### Density of states near the Fermi level, change in volume per atom and distance to the site's neighbours of point defects in crystals that contain gallium

This data set lists the density of states near the Fermi level, change in volume per atom and distance to the site's neighbours of 10 point defects in crystals that contain gallium, all calculated with PBEsol in VASP.

```
crystal    crystal structure                                                               defect  DOS within 0.4 eV of the Fermi level (states/eV per atom)  change in volume (%)  mean distance to neighbours (Å)
Ga4Sb3P                P-43m                                                             8.33% Se                                                      0.177                 −0.28                             2.58
GaSbP6                   R3m   Zn-doped, +2% biaxial strain in the (0001) plane, cell of 32 atoms                                                      0.187                 −0.06                             2.73
Ga2Cu                 P4/mmm                                                             12.5% Al                                                      0.259                 −0.06                             2.66
GaInAsN                 P3m1  O-doped, +2.4% biaxial strain in the (0001) plane, cell of 36 atoms                                                      0.319                  0.02                             2.31
SrGa2CdPd               Cmme                                           Mg-doped, cell of 30 atoms                                                      0.517                  0.17                             2.95
Nb3Ga                  Pm-3n                                                               25% Al                                                      1.250                  0.27                             2.87
Ga2PN                   P3m1                                            S-doped, cell of 36 atoms                                                      0.061                  0.54                             2.35
AlGaPN                  Pmm2                                                               25% Ge                                                      0.118                  0.90                             2.01
GaIn2BiP2               P3m1                     12.5% Se, −1% biaxial strain in the (0001) plane                                                      0.190                  1.34                             2.68
TaGaP                  P-62m                                                             16.7% As                                                      0.481                  2.00                             2.67
```

The change in volume per atom does not follow the density of states near the Fermi level in any clear way here. Averaged over the 6 crystals that contain phosphorus, the change in volume per atom is 0.74 %. For the remaining crystals the mean is 0.10 %.